The table lists the density of states near the Fermi level and distance to the site's neighbours of 8 point defects in crystals that contain sulfur, calculated with PBE in VASP.

```
crystal  crystal structure                      defect  DOS within 0.4 eV of the Fermi level (states/eV per atom)  mean distance to neighbours (Å)
NbSnS2            P6_3/mmc  Ga-doped, cell of 32 atoms                                                       0.36                           2.8047
TaS2                     –               25% In, sheet                                                       0.38                           2.6023
Hf2S              P6_3/mmc  Zr-doped, cell of 24 atoms                                                       0.43                           2.6363
ZrWS2                 Pmm2                    12.5% Se                                                       0.49                           2.6815
NiPS                 P2_13  Br-doped, cell of 24 atoms                                                       0.50                           2.4574
CuS2                  Pa-3                    12.5% Te                                                       0.52                           2.4021
Ni3S4                Fd-3m                    16.7% Ga                                                       0.63                           2.4091
NiS              NiAs type  Se-doped, cell of 36 atoms                                                       0.75                           2.4773
```

Crystals with a higher density of states near the Fermi level mostly have a smaller distance to the site's neighbours. ZrWS2 with 12.5% Se and TaS2 with 25% In run against this tendency. ZrWS2 with 12.5% Se has the higher density of states near the Fermi level, 0.49 states/eV per atom against 0.38 states/eV per atom, but its distance to the site's neighbours, 2.6815 Å, is larger than the 2.6023 Å of TaS2 with 25% In.